Results for crystals of space group P6_3/mmc that contain sulfur: mean nearest-neighbour distance and density

The following table holds calculated mean nearest-neighbour distance and density for 11 crystals of space group P6_3/mmc that contain sulfur. The calculations used MACE-MPA-0 and were run in MACE. The column of mean atomic mass follows from the chemical formula and was not calculated.

```json
[
  {"crystal": "RbInS2", "mean nearest-neighbour distance (Å)": 2.85, "mean atomic mass (u)": 66.1, "density (g/cm³)": 4.230},
  {"crystal": "Na2S", "mean nearest-neighbour distance (Å)": 2.85, "mean atomic mass (u)": 26.0, "density (g/cm³)": 2.068},
  {"crystal": "BaZrS3", "mean nearest-neighbour distance (Å)": 2.75, "mean atomic mass (u)": 64.9, "density (g/cm³)": 4.062},
  {"crystal": "BaHfS3", "mean nearest-neighbour distance (Å)": 2.73, "mean atomic mass (u)": 82.4, "density (g/cm³)": 5.213},
  {"crystal": "Hf2S", "mean nearest-neighbour distance (Å)": 2.64, "mean atomic mass (u)": 129.7, "density (g/cm³)": 10.985},
  {"crystal": "BaTiS3", "mean nearest-neighbour distance (Å)": 2.63, "mean atomic mass (u)": 56.3, "density (g/cm³)": 3.957},
  {"crystal": "NaNbS2", "mean nearest-neighbour distance (Å)": 2.60, "mean atomic mass (u)": 45.0, "density (g/cm³)": 4.076},
  {"crystal": "BaMnS3", "mean nearest-neighbour distance (Å)": 2.55, "mean atomic mass (u)": 57.7, "density (g/cm³)": 4.341},
  {"crystal": "VPbS3", "mean nearest-neighbour distance (Å)": 2.53, "mean atomic mass (u)": 70.9, "density (g/cm³)": 5.773},
  {"crystal": "BaNiS3", "mean nearest-neighbour distance (Å)": 2.49, "mean atomic mass (u)": 58.4, "density (g/cm³)": 4.555},
  {"crystal": "CuS", "mean nearest-neighbour distance (Å)": 2.20, "mean atomic mass (u)": 47.8, "density (g/cm³)": 4.632}
]
```

Crystals with a higher mean atomic mass tend to have a higher density as well, though not without exception. BaZrS3 and CuS depart from this pattern. The mean atomic mass is higher for BaZrS3 (64.9 u) than for CuS (47.8 u), yet the density of BaZrS3, at 4.062 g/cm³, is lower than the 4.632 g/cm³ found for CuS. The lower density of BaZrS3 despite its heavier atoms follows from its volume per atom, 26.550 Å³, compared with 17.136 Å³ for CuS. The tendency also fails for RbInS2 and BaNiS3. Of the two, RbInS2 has the higher mean atomic mass, at 66.1 u against 58.4 u, while its density (4.230 g/cm³) is lower than that of BaNiS3 (4.555 g/cm³). That RbInS2 is less dense than BaNiS3 although its atoms are heavier is explained by the space they occupy. Each atom of RbInS2 takes 25.949 Å³, each atom of BaNiS3 only 21.302 Å³. Of the crystals in the table, Hf2S has the highest density, 10.985 g/cm³, and Na2S the lowest density, 2.068 g/cm³.